Table of crystals that contain iodine: band gap, density and formation energy

Calculated band gap, density and formation energy are given for 13 crystals that contain iodine. The calculations were done with PBE+D3(BJ) in VASP. The mean atomic mass is not a result of the calculations. It follows from the formula.

| crystal | mean atomic mass (u) | band gap (eV) | density (g/cm³) | formation energy (eV/atom) |
|---|---|---|---|---|
| Bi3SbI12 (R3) | 142 | 2.148 | 5.652 | −0.757 |
| HgIBr (P-4m2) | 136 | 0.858 | 6.159 | −0.587 |
| Hf2I3Br3 (Pm) | 122 | 0.000 | 6.094 | −1.369 |
| BiSbPI (P3m1) | 122 | 0.000 | 7.028 | −0.089 |
| Cd2AsI (R3m) | 107 | 0.000 | 5.371 | −0.276 |
| BiAsS2I2 (Pmc2_1) | 100 | 1.409 | 5.875 | −0.483 |
| ScCuI3Br (Cm) | 95 | 0.442 | 5.130 | −1.178 |
| GaCuI2Br2 (C2/m) | 91 | 0.000 | 5.474 | −0.629 |
| Ti2I3Br3 (Pm) | 90 | 0.000 | 4.809 | −1.272 |
| YAgI2F2 (R3m) | 81 | 0.949 | 5.094 | −2.096 |
| As2PI (P3m1) | 77 | 0.000 | 5.624 | 0.000 |
| Cu2PI (P-6m2) | 71 | 0.000 | 5.414 | 0.259 |
| MgCuPI (R3m) | 61 | 0.000 | 4.630 | −0.425 |

The density ranges from 4.630 g/cm³ for MgCuPI to 7.028 g/cm³ for BiSbPI. The mean atomic mass and the density tend to rise together. A higher mean atomic mass is mostly found with a higher density.

Against this tendency, the density of ScCuI3Br (5.130 g/cm³) is lower than that of As2PI (5.624 g/cm³), although ScCuI3Br has a higher mean atomic mass (95 u against 77 u). The lower density of ScCuI3Br is explained by volume per atom alone. Each atom of ScCuI3Br takes up 30.7 Å³, while each atom of As2PI takes up 22.7 Å³. This outweighs the higher atomic mass of ScCuI3Br, since density is mean atomic mass over volume per atom. The tendency is likewise broken by Ti2I3Br3 and Cu2PI. For Ti2I3Br3, a mean atomic mass of 90 u is obtained. For Cu2PI, 71 u is obtained. So Ti2I3Br3 has the higher mean atomic mass. Its density of 4.809 g/cm³ is still lower than that of Cu2PI (5.414 g/cm³). Ti2I3Br3 is less dense than Cu2PI, although its atoms are heavier. This is explained by the room they take up. The volume per atom is 30.9 Å³ for Ti2I3Br3, against 21.8 Å³ for Cu2PI. Since density is mean atomic mass divided by volume per atom, the larger volume accounts for the difference. The crystals that contain bismuth number 3. A mean density of 6.185 g/cm³ is found for them, against 5.380 g/cm³ for the rest.

Measured band gaps are usually larger than those calculated with PBE+D3(BJ).